All density, transverse speed of sound and longitudinal speed of sound values for the 18 crystals that contain niobium below were calculated in SevenNet at the SevenNet-0 level.

| crystal | structure | density (g/cm³) | transverse speed of sound (km/s) | longitudinal speed of sound (km/s) |
|---|---|---|---|---|
| TiNb2CN2 | P-6m2 | 6.906 | 4.3 | 8.174 |
| TaNbCN | Pmm2 | 10.883 | 3.4 | 6.424 |
| Ca2TiNbO6 | Pmm2 | 4.123 | 3.3 | 6.763 |
| Hf5NbN6 | C2/m | 12.724 | 2.6 | 5.721 |
| Hf2TiNbN4 | Cmmm | 10.324 | 3.0 | 6.334 |
| NbAlO4 | Pbcn | 4.899 | 4.4 | 8.481 |
| TaNb4N5 | R-3m | 9.271 | 2.1 | 5.565 |
| BaNaNb2O6 | P4/mmm | 5.389 | 3.9 | 7.215 |
| NbMoSi4 | P4/mmm | 5.823 | 3.1 | 6.702 |
| Sc2TaNbO8 | P2 | 5.652 | 3.3 | 6.597 |
| Zr3Nb3Hg2 | P321 | 9.715 | 1.6 | 3.861 |
| SrNb2PbO6 | P4/mmm | 6.980 | 2.9 | 5.961 |
| Li2NbAsO6 | R3 | 4.232 | 2.5 | 5.016 |
| NbZn3 | Cu3Au type | 7.804 | 2.1 | 4.770 |
| NbMnFe4 | P6_3mc | 8.265 | 2.6 | 5.117 |
| NbCo4W | F-43m | 11.376 | 2.3 | 5.275 |
| TiNb3O8 | Cmmm | 5.287 | 3.6 | 7.711 |
| Ti2NbSnO8 | Imm2 | 5.184 | 3.9 | 7.462 |

The transverse speed of sound and the longitudinal speed of sound tend to rise together: where the transverse speed of sound is higher, the longitudinal speed of sound is mostly higher too. Li2NbAsO6 and TaNb4N5 go against this: Li2NbAsO6 has the higher transverse speed of sound of the two (2.5 km/s against 2.1 km/s), yet its longitudinal speed of sound is lower (5.016 km/s against 5.565 km/s).

Another case of this kind is found in TaNbCN and NbMoSi4. At 3.4 km/s, the transverse speed of sound of TaNbCN is higher than the 3.1 km/s of NbMoSi4, but the longitudinal speed of sound of TaNbCN, 6.424 km/s, is lower than the 6.702 km/s of NbMoSi4. Of all the crystals in the table, NbAlO4 shows the highest longitudinal speed of sound (8.481 km/s) and Zr3Nb3Hg2 the lowest (3.861 km/s).